Work function, surface energy and density of states near the Fermi level across films with (10-10) faces

The table holds calculated work function, surface energy and density of states near the Fermi level for 18 films with (10-10) faces. All runs used PBEsol in VASP.

| crystal | crystal structure | film | work function (eV) | surface energy (J/m²) | DOS within 0.2 eV of the Fermi level (states/eV per atom) |
|---|---|---|---|---|---|
| LuTe(10-10) | NiAs type | 10.4 Å | 3.51 | 0.7 | 0.557 |
| FeSe(10-10) | NiAs type | 12.9 Å | 4.99 | 0.8 | 1.125 |
| La(10-10) | hcp | 9.5 Å | 3.11 | 0.9 | 1.870 |
| MoN(10-10) | P6_3/mmc | 12.3 Å | 4.85 | 2.3 | 0.540 |
| VMoC2(10-10) | R-3m | 4.3 Å | 4.50 | 3.3 | 0.565 |
| AlCo(10-10) | R-3m | 5.4 Å | 4.29 | 2.0 | 0.910 |
| LiTiS2(10-10) | P-3m1 | 8.8 Å | 4.77 | 0.7 | 0.447 |
| Pd(10-10) | P6_3/mmc | 9.5 Å | 5.31 | 1.8 | 2.153 |
| In(10-10) | P6_3/mmc | 11.4 Å | 3.94 | 0.4 | 0.500 |
| Al5Mo(10-10) | P6_322 | 12.7 Å | 4.12 | 2.1 | 0.342 |
| ZrTiN2(10-10) | R-3m | 3.6 Å | 3.01 | 2.9 | 0.666 |
| Al3CoNi2(10-10) | P-3m1 | 17.5 Å | 4.48 | 2.3 | 0.639 |
| Co2NiSi6(10-10) | P-3m1 | 9.8 Å | 5.00 | 2.1 | 0.432 |
| ScCuSi(10-10) | P-62m | 5.5 Å | 3.35 | 2.1 | 0.490 |
| Os(10-10) | hcp | 11.8 Å | 5.25 | 3.8 | 0.879 |
| Ag2F(10-10) | CdI2 type | 7.6 Å | 4.94 | 0.7 | 0.156 |
| TaVC2(10-10) | R-3m | 3.5 Å | 4.03 | 3.0 | 0.590 |
| Zr2InC(10-10) | P6_3/mmc | 11.5 Å | 3.46 | 2.4 | 0.582 |

Sorting by density of states near the Fermi level does not bring the surface energy into any recognisable order. The surface energy is highest for Os(10-10) and lowest for In(10-10), at 3.8 J/m² and 0.4 J/m² respectively.